Exercise: comparing volume per atom, density of states near the Fermi level and lattice parameter c across crystals with the rutile structure

Here we look at 6 crystals with the rutile structure. Their volume per atom, density of states near the Fermi level and lattice parameter c were calculated with AM05, using VASP, and are collected in the table.

```
crystal  volume per atom (Å³)  DOS within 0.2 eV of the Fermi level (states/eV per atom)  c (Å)
TiSe2                    22.0                                                       0.21  3.462
CoGe2                    16.2                                                       0.49  3.053
NbO2                     11.9                                                       0.51  2.904
WO2                      10.9                                                       0.29  2.669
RuO2                     10.3                                                       0.59  3.087
VO2                       9.7                                                       0.53  2.809
```

Crystals with a larger volume per atom mostly have a lower density of states near the Fermi level. Check CoGe2 and WO2 for yourself. CoGe2 has the larger volume per atom (16.2 Å³, against 10.9 Å³ for WO2), yet its density of states near the Fermi level (0.49 states/eV per atom) is higher than that of WO2 (0.29 states/eV per atom). Of the crystals in the table, TiSe2 has the largest volume per atom, 22.0 Å³, and VO2 the smallest, 9.7 Å³.